**Crystals that contain calcium: elastic constant C12, mean nearest-neighbour distance and transverse speed of sound**

Calculations with SevenNet-l3i5 in SevenNet gave elastic constant C12, mean nearest-neighbour distance and transverse speed of sound for 14 crystals that contain calcium, as tabulated below.

| crystal | structure | C12 (GPa) | mean nearest-neighbour distance (Å) | transverse speed of sound (km/s) |
|---|---|---|---|---|
| CaMg2Bi2 | P-3m1 | 28.73 | 3.023 | 1.54 |
| Ca6SiSnO2 | P4/mmm | 32.83 | 2.587 | 3.31 |
| CaAl2 | cubic Laves | 40.59 | 2.999 | 3.19 |
| CaLiAlCu | F-43m | 42.22 | 2.865 | 2.32 |
| CaLiAlAu | F-43m | 43.83 | 2.911 | 1.49 |
| CaZrCu2Sn2 | R3m | 51.58 | 2.699 | 2.16 |
| Ca2Sc2As2C | P-6m2 | 66.30 | 2.606 | 2.72 |
| Ca4ZrO6 | R-3c | 68.34 | 2.203 | 3.24 |
| CaHf2PbO6 | P4/mmm | 81.88 | 2.234 | 3.17 |
| Ca2ZnCdO4 | P4/mmm | 86.28 | 2.343 | 3.48 |
| CaTaNO2 | P4/mmm | 93.74 | 2.174 | 4.00 |
| Ca4ZnO5 | R-3m | 95.97 | 2.355 | 3.24 |
| Ca2ZrTiO6 | P4/mmm | 138.16 | 2.145 | 4.66 |
| Ca2ZrHfO6 | P4/mmm | 146.04 | 2.230 | 4.04 |

- Elastic constant C12 and mean nearest-neighbour distance tend to move in opposite directions: where elastic constant C12 is higher, mean nearest-neighbour distance is usually smaller.
- Ca4ZnO5 and Ca4ZrO6 run against this tendency. Ca4ZnO5 has the higher elastic constant C12, 95.97 GPa against 68.34 GPa, yet its mean nearest-neighbour distance is larger: 2.355 Å against 2.203 Å.
- Of the crystals, 8 contain oxygen. Their elastic constant C12 averages 92.91 GPa, against 45.54 GPa for the remainder.
- Ca2ZrHfO6 has the highest elastic constant C12, 146.04 GPa, and CaMg2Bi2 the lowest, 28.73 GPa.

Some of these crystals exist only on paper. Calculations of this kind cannot show whether all of them can be made.